This table holds 6 crystals that contain hafnium. Each row gives the minimum direct gap, mean nearest-neighbour distance and density, calculated with r2SCAN in VASP.

| crystal | structure | minimum direct gap (eV) | mean nearest-neighbour distance (Å) | density (g/cm³) |
|---|---|---|---|---|
| HfTi3O8 | Pmmm | 2.227 | 1.970 | 5.7 |
| Zr2HfTiO8 | Cmm2 | 3.050 | 2.023 | 6.1 |
| KScHf2O6 | I-42m | 3.632 | 2.144 | 7.1 |
| HfTiPb2O6 | P4/mmm | 2.019 | 2.145 | 9.3 |
| ZrHfGe2O6 | P4/mmm | 1.749 | 2.204 | 6.2 |
| HfSO | P2_13 | 4.004 | 2.232 | 8.3 |

The density and the mean nearest-neighbour distance tend to rise together. A higher density usually goes with a larger mean nearest-neighbour distance. An exception is KScHf2O6 against ZrHfGe2O6. Its density is higher (7.1 g/cm³ against 6.2 g/cm³), yet its mean nearest-neighbour distance is smaller (2.144 Å against 2.204 Å).